# Results for crystals that contain barium: volume per atom, effective electron mass and band gap

The table lists the volume per atom, effective electron mass and band gap of 13 crystals that contain barium, which we calculate with LAK in VASP 6.6.1. Unlike the other columns, the mean atomic mass results from the formula alone.

| crystal | volume per atom (Å³) | electron mass (mₑ) | band gap (eV) | mean atomic mass (u) |
|---|---|---|---|---|
| Ba2TaAlO6 (Fm-3m) | 12.993 | 1.00 | 4.2 | 57.86 |
| BaSrHfTiO6 (F-43m) | 13.536 | 0.76 | 3.0 | 54.73 |
| BaSrScSbO6 (R3) | 13.803 | 0.59 | 4.5 | 48.77 |
| BaCaHf2O6 (P4/mmm) | 14.225 | 0.52 | 4.4 | 63.04 |
| BaHf2PbO6 (P4/mmm) | 14.513 | 0.69 | 4.1 | 79.75 |
| BaSrZrHfO6 (F-43m) | 14.674 | 0.53 | 4.1 | 59.07 |
| BaCaZr2O6 (P4/mmm) | 14.714 | 0.55 | 3.9 | 45.59 |
| BaSrZr2O6 (P4/mmm) | 14.906 | 0.54 | 3.9 | 50.34 |
| BaZr2PbO6 (P4/mmm) | 15.039 | 0.89 | 3.8 | 62.30 |
| BaZnNF (P4/nmm) | 16.553 | 0.33 | 2.1 | 58.93 |
| BaO2 (I4/mmm) | 17.133 | 0.58 | 2.8 | 56.44 |
| K2BaGeO4 (I-4) | 20.404 | 0.43 | 3.2 | 44.02 |
| BaZnAsF (P4/nmm) | 22.197 | 0.23 | 0.8 | 74.16 |

In most cases a larger band gap comes with a smaller volume per atom. A comparison of BaSrZrHfO6 and BaSrHfTiO6 runs against this tendency. BaSrZrHfO6 has the larger band gap of the two (4.1 eV against 3.0 eV), while its volume per atom (14.674 Å³) is larger than that of BaSrHfTiO6 (13.536 Å³). The band gap is largest for BaSrScSbO6, at 4.5 eV, and smallest for BaZnAsF, at 0.8 eV.